The numbers below are calculated, not measured: minimum direct gaps for 6 crystals that contain gold, obtained with PBE0 in PySCF 2.15.1. The crystal structures were relaxed beforehand with r2SCAN, not with the method used for these values. Keep in mind that the mean atomic mass comes from the formula, not from the calculations.

```
crystal	mean atomic mass (u)	minimum direct gap (eV)
CsAu3S2 (P-3m1)	131.32	3.454
LiAuH2S2 (Pm)	45.01	2.291
CsAu3Te2 (P-3m1)	163.17	3.546
CsAu3Se2 (P-3m1)	146.96	3.393
CsAuSe (Cmcm)	136.28	3.245
RbAuH2S2 (Pm)	58.10	3.052
```

As a rough rule, crystals with a larger minimum direct gap here also tend to have a higher mean atomic mass, though not in every case. Compare CsAu3S2 with CsAu3Se2. Although CsAu3S2 has the larger minimum direct gap, 3.454 eV against 3.393 eV, its mean atomic mass of 131.32 u is lower than that of CsAu3Se2, 146.96 u. The minimum direct gap ranges from 2.291 eV for LiAuH2S2 up to 3.546 eV for CsAu3Te2.